Each of the 7 crystals of space group P4_1 that contain carbon in the table was calculated with PBE in VASP 6.6.1, and the rows give the resulting volume per atom and lattice parameter c.

```
crystal  volume per atom (Å³)  c (Å)
TmFeBC                  12.46  14.38
NdFeC2                  13.16  14.54
ErMnBC                  13.06  14.69
LaMnC2                  14.31  14.84
LaNiBC                  14.47  14.86
PrCrC2                  14.23  14.90
LaCrBC                  15.51  15.15
```

Crystals with a larger lattice parameter c tend to have a larger volume per atom as well. The tendency does not hold for ErMnBC compared with NdFeC2. With 14.69 Å its lattice parameter c is larger than the 14.54 Å of NdFeC2, while its volume per atom of 13.06 Å³ is smaller than 13.16 Å³. Averaged over the 3 crystals that contain lanthanum, the volume per atom is 14.76 Å³, and over the remaining ones it is 13.23 Å³.